Calculations with r2SCAN+D3(BJ) in VASP were carried out for 7 crystals that contain beryllium, and the resulting phonon-limited hole mobility at 300 K and density are collected in the table. Mobilities combine HSE06 bands (VASP) with GGA electron–phonon couplings (Quantum ESPRESSO).

<table>
<tr><th>crystal</th><th>hole mobility at 300 K (cm²/(V s))</th><th>density (g/cm³)</th></tr>
<tr><td>BeTe (R-3m)</td><td>528</td><td>4.84</td></tr>
<tr><td>BeSe (wurtzite)</td><td>361</td><td>4.30</td></tr>
<tr><td>BeSe (zinc blende)</td><td>267</td><td>4.31</td></tr>
<tr><td>BeSe (P-3m1)</td><td>195</td><td>4.00</td></tr>
<tr><td>BeS (wurtzite)</td><td>168</td><td>2.39</td></tr>
<tr><td>BeS (zinc blende)</td><td>154</td><td>2.40</td></tr>
<tr><td>BeS (P-3m1)</td><td>43</td><td>2.19</td></tr>
</table>

The lowest density is obtained for BeS (P-3m1) (2.19 g/cm³) and the highest density for BeTe (4.84 g/cm³). Where a crystal has a higher phonon-limited hole mobility at 300 K than another, its density is in most cases higher as well. A counterexample is given by BeSe (wurtzite) and BeSe (zinc blende). Although BeSe (wurtzite) has the higher phonon-limited hole mobility at 300 K (361 cm²/(V s) against 267 cm²/(V s)), a lower density is obtained for it (4.30 g/cm³ against 4.31 g/cm³). The 3 crystals that contain sulfur have a mean density of 2.33 g/cm³. For the remaining crystals it is 4.36 g/cm³.